### Table of density of states near the Fermi level and Fermi velocity for elemental crystals

The table lists the density of states near the Fermi level and Fermi velocity of 9 elemental crystals, as calculated with LDA (VWN) in FLEUR. Structural relaxation had been carried out separately, with PBEsol, prior to these calculations.

\begin{tabular}{lrr}
\hline
crystal & DOS within 0.2 eV of the Fermi level (states/eV per atom) & mean Fermi velocity (×10⁵ m/s) \\
\hline
Al (I4\_1/amd) & 0.496 & 13.713 \\
In (Pm-3m) & 0.533 & 13.557 \\
Ge (P6\_3/mmc) & 0.444 & 12.353 \\
Cu (P6\_3/mmc) & 0.306 & 9.815 \\
Pt (Cmcm) & 1.775 & 3.954 \\
Co (fcc) & 1.166 & 3.703 \\
Pd (fcc) & 2.127 & 2.979 \\
Sc (fcc) & 1.816 & 2.779 \\
Ni (hcp) & 2.000 & 1.961 \\
\hline
\end{tabular}

At the top of the range in Fermi velocity stands Al with 13.713 ×10⁵ m/s. At the bottom stands Ni with 1.961 ×10⁵ m/s. Crystals with a higher Fermi velocity mostly have a lower density of states near the Fermi level. One exception is given by Al and Cu, with values of Fermi velocity of 13.713 ×10⁵ m/s and 9.815 ×10⁵ m/s and values of density of states near the Fermi level of 0.496 states/eV per atom and 0.306 states/eV per atom. Here the crystal with the higher Fermi velocity, Al, has the higher density of states near the Fermi level.